## Band gap, formation energy and mean nearest-neighbour distance of crystals that contain caesium

For 6 crystals that contain caesium, the table reports the band gap, formation energy and mean nearest-neighbour distance. These are calculated values: VASP was used with PBEsol throughout. Whether each of these crystals can be made is not something these calculations can show. Some exist only on paper.

\begin{tabular}{lrrr}
\hline
crystal & band gap (eV) & formation energy (eV/atom) & mean nearest-neighbour distance (Å) \\
\hline
Cs2IF (P4/mbm) & 3.16 & -2.12 & 3.11 \\
Cs2AgBiI4Br2 (I4/mmm) & 0.73 & -1.11 & 3.10 \\
CsAg2SbTe4 (I-42m) & 0.00 & -0.15 & 2.88 \\
Cs2TeCl6 (Fm-3m) & 2.58 & -1.39 & 2.80 \\
CsRbTeSe4 (Cm) & 0.79 & -0.63 & 2.78 \\
CsLiNb2S6 (R32) & 0.00 & -0.92 & 2.51 \\
\hline
\end{tabular}

Crystals with a higher formation energy mostly have a smaller band gap, though not in every case. Not every pair follows the trend. CsRbTeSe4, whose formation energy is higher than that of Cs2AgBiI4Br2 (-0.63 eV/atom versus -1.11 eV/atom), has a band gap of 0.79 eV, which is larger than the 0.73 eV found for Cs2AgBiI4Br2.